Results table: net spin moment per atom and density of states near the Fermi level of crystals of space group Cmcm

Below are 6 crystals of space group Cmcm with their net spin moment per atom and density of states near the Fermi level, as calculated using Quantum ESPRESSO 7.5 with PBEsol.

| crystal | net moment per atom (μB) | DOS within 0.2 eV of the Fermi level (states/eV per atom) |
|---|---|---|
| Fe2CoPd | 1.856 | 0.748 |
| Co | 1.650 | 1.032 |
| AlCoRu | 0.660 | 0.909 |
| FeB | 0.591 | 0.786 |
| Co3SiGe | 0.252 | 0.591 |
| CaIrO3 | 0.106 | 0.568 |

Where density of states near the Fermi level is higher, net spin moment per atom is usually larger too. One exception: AlCoRu has the higher density of states near the Fermi level (0.909 states/eV per atom against 0.748 states/eV per atom for Fe2CoPd), yet its net spin moment per atom (0.660 μB) is smaller than that of Fe2CoPd (1.856 μB). The largest net spin moment per atom in the table belongs to Fe2CoPd (1.856 μB), the smallest to CaIrO3 (0.106 μB).